Volume per atom, lattice parameter c and density of states near the Fermi level across crystals of space group P6_3mc that contain carbon

Using VASP 6.6.1 with r2SCAN, we calculated the volume per atom, lattice parameter c and density of states near the Fermi level of 8 crystals of space group P6_3mc that contain carbon. The table summarises these values. Unlike the other columns, the mean atomic mass needs no calculation of the crystal. The formula fixes it.

| crystal | volume per atom (Å³) | mean atomic mass (u) | c (Å) | DOS within 0.2 eV of the Fermi level (states/eV per atom) |
|---|---|---|---|---|
| Ge3C | 17.16 | 57.48 | 12.16 | 0.13 |
| RuWCN | 10.54 | 77.73 | 11.67 | 0.59 |
| TaRuCN | 12.57 | 77.01 | 11.58 | 0.18 |
| VSbC2 | 13.90 | 49.18 | 11.56 | 0.55 |
| RuMoCN | 10.36 | 55.76 | 11.46 | 0.72 |
| TiRuCN | 10.66 | 43.74 | 11.15 | 0.42 |
| CrRuCN | 9.18 | 44.77 | 10.81 | 0.68 |
| VSiC2 | 10.92 | 25.76 | 10.50 | 0.45 |

Among these crystals, RuMoCN has the highest density of states near the Fermi level, at 0.72 states/eV per atom, and Ge3C the lowest density of states near the Fermi level, at 0.13 states/eV per atom. There is a general tendency for the density of states near the Fermi level to be lower in crystals whose volume per atom is larger. Compare VSbC2 with TiRuCN. Although the volume per atom of VSbC2 (13.90 Å³) is larger than that of TiRuCN (10.66 Å³), the density of states near the Fermi level of VSbC2 (0.55 states/eV per atom) is higher than that of TiRuCN (0.42 states/eV per atom).

A word of caution: such calculations say nothing about whether all of these crystals can be made, and some of them exist only on paper.